The elastic constant C33, elastic constant C13 and elastic constant C44 given here for 7 crystals that contain nitrogen were obtained by calculation, using PW91 as implemented in GPAW 26.7.0.

\begin{tabular}{lrrrr}
\hline
crystal & structure & C33 (GPa) & C13 (GPa) & C44 (GPa) \\
\hline
InN & wurtzite & 214.8 & 77.0 & 48 \\
ScInN2 & P4/mmm & 279.7 & 122.3 & 128 \\
ScGaN2 & P4/mmm & 323.7 & 126.0 & 151 \\
YAlN2 & P4/mmm & 339.4 & 100.1 & 147 \\
AlN & wurtzite & 357.7 & 99.8 & 112 \\
GaN & wurtzite & 357.9 & 97.0 & 86 \\
ScAlN2 & P4/mmm & 375.9 & 131.7 & 200 \\
\hline
\end{tabular}

- The highest elastic constant C44 in the table belongs to ScAlN2, at 200 GPa. The lowest belongs to InN, at 48 GPa.
- Crystals with a higher elastic constant C44 mostly have a higher elastic constant C13 as well, though not in every case.
- YAlN2 and ScInN2 go against this tendency. The elastic constant C44 of YAlN2 (147 GPa) is higher than that of ScInN2 (128 GPa), yet its elastic constant C13 (100.1 GPa) is lower than the elastic constant C13 of ScInN2 (122.3 GPa).
- Consider AlN 112 GPa, GaN 86 GPa, InN 48 GPa. Here a single element moves down its group, and the elastic constant C44 goes down with every step.